# Calculated density of states near the Fermi level and work function for films that contain molybdenum

The table lists density of states near the Fermi level and work function for 17 films that contain molybdenum. All values were calculated with PBE in SIESTA. These calculations start from structures relaxed with PBEsol.

```
crystal         crystal structure                     film  DOS within 0.2 eV of the Fermi level (states/eV per atom)  work function (eV)
Mo2As2O(0001)                R-3m                   18.9 Å                                                      0.818                 4.5
MoSi2(001)                 I4/mmm                   11.7 Å                                                      0.334                 4.4
WMo2(001)                    Fmmm                    6.7 Å                                                      0.949                 4.3
MoO2(100)                  rutile                    4.6 Å                                                      0.722                 4.2
MnMo(010)                    Cmmm                   12.7 Å                                                      1.079                 4.2
W3Mo2Si10(110)                  –  11 Å, Mo at the surface                                                      0.412                 4.1
TiMo2(010)                 P2_1/m                    8.8 Å                                                      1.078                 4.1
OsMo(11-20)               WC type                    9.6 Å                                                      0.790                 3.9
WMo6(11-20)                   R-3                   11.7 Å                                                      0.717                 3.9
ZrMoP2(11-20)               P-6m2                    4.9 Å                                                      0.497                 3.9
NbMoN2(11-20)               P-6m2                    5.9 Å                                                      0.459                 3.7
TaMoCN(11-20)               P-6m2                    5.4 Å                                                      0.304                 3.7
Ta2Mo2CN(100)               I-4m2                    4.3 Å                                                      0.717                 3.7
HfMoN2(11-20)               P-6m2                    7.3 Å                                                      0.547                 3.6
TaWMo(100)                   I4mm                    9.5 Å                                                      0.937                 3.5
WMo(100)                     Cmmm                    7.9 Å                                                      1.285                 3.4
TaMoN2(11-20)                P3m1                    4.6 Å                                                      0.395                 3.3
```

There is no clear link between work function and density of states near the Fermi level in these data. WMo(100) has the highest density of states near the Fermi level, at 1.285 states/eV per atom. TaMoCN(11-20) has the lowest, at 0.304 states/eV per atom.